Calculated longitudinal speed of sound, minimum optical phonon frequency and bulk modulus of crystals that contain titanium

Below are 12 crystals that contain titanium. Their longitudinal speed of sound, minimum optical phonon frequency and bulk modulus were calculated using SevenNet-0 as implemented in SevenNet 0.13.0.

```
crystal,structure,longitudinal speed of sound (km/s),min. optical phonon at Γ (cm⁻¹),bulk modulus (GPa)
Sr2TiN2F2,I4/mmm,5.57,-319.07,86.9
La3TiAl2O9,Cmmm,6.59,-59.98,175.5
TiSn3Se8,R-3m,2.73,30.33,24.9
Ti4Ru2CN,P-3m1,7.03,61.79,252.8
TiReGe,P-62m,4.66,62.95,196.4
Ti2AlCu,P3m1,5.25,65.07,110.9
Ca2TiNbO6,Pmm2,6.76,78.65,128.0
TiNb3O8,Cmmm,7.71,79.88,221.7
Ti5Cr2N7,C2/m,7.91,82.29,236.2
TiNb3CN3,R3m,7.42,83.36,284.0
HfTi3CN3,P4mm,7.91,99.34,280.9
TiTaNbN3,Amm2,7.35,103.64,312.5
```

The minimum optical phonon frequency ranges from -319.07 cm⁻¹ for Sr2TiN2F2 to 103.64 cm⁻¹ for TiTaNbN3. In most cases a crystal with a higher minimum optical phonon frequency also has a higher bulk modulus. Compare Ca2TiNbO6 and Ti4Ru2CN: 78.65 cm⁻¹ against 61.79 cm⁻¹ for the minimum optical phonon frequency, but 128.0 GPa against 252.8 GPa for the bulk modulus, so the bulk modulus of Ca2TiNbO6 is lower despite its higher minimum optical phonon frequency. A negative frequency in this table marks an imaginary phonon mode, and a structure with one is not stable in this form.